Volume per atom, formation energy and density across crystals of three elements

For 7 crystals of three elements we calculated the volume per atom, formation energy and density with PET-OMat-S in UPET, and the table collects those values. The mean atomic mass is set by the formula alone, and the calculations don't enter into it.

```
crystal	structure	volume per atom (Å³)	formation energy (eV/atom)	density (g/cm³)	mean atomic mass (u)
AlGa5Sb6	P31m	30.074	-0.138	5.1	92
Cd5Se4S	Imm2	29.106	-0.627	5.2	91
MgIn2Se4	spinel	26.867	-0.708	5.0	81
SiGe2Sn	R3m	25.816	0.088	4.7	73
Na6CS	P-6m2	21.871	0.126	1.7	23
Al3As2N	I-4m2	18.169	-0.508	3.7	41
MgCuN	half-Heusler	11.347	-0.020	5.0	34
```

- Among these crystals, AlGa5Sb6 has the largest volume per atom, 30.074 Å³, while MgCuN has the smallest, 11.347 Å³.
- If you sort by volume per atom, you'll see that the mean atomic mass mostly goes up along with it, so a larger volume per atom tends to come with a higher mean atomic mass.
- Against the trend, Na6CS has a larger volume per atom than Al3As2N, 21.871 Å³ against 18.169 Å³, and a mean atomic mass that is lower, 23 u against 41 u.